**Table of Young's modulus and formation energy for crystals that contain germanium**

For 7 crystals that contain germanium, the Young's modulus and formation energy were calculated with SevenNet-l3i5 in SevenNet. The results follow.

| crystal | Young's modulus (GPa) | formation energy (eV/atom) |
|---|---|---|
| PdIrGe (P4/nmm) | 51.8 | −0.27 |
| SiGe5 (P2/m) | 82.7 | 0.00 |
| NiPd3Si3Ge (Pm) | 91.3 | −0.49 |
| ZnGeSeC (I2_12_12_1) | 100.0 | 0.20 |
| Ni6Ir2Si3Ge (Pm) | 115.3 | −0.50 |
| CoNi3Si2Ge2 (Pm) | 124.5 | −0.41 |
| MnReGe2 (P2_1) | 151.3 | −0.06 |

Within this set, the formation energy does not follow the Young's modulus in any recognizable way. At the two ends of the range in Young's modulus stand MnReGe2, with 151.3 GPa, and PdIrGe, with 51.8 GPa.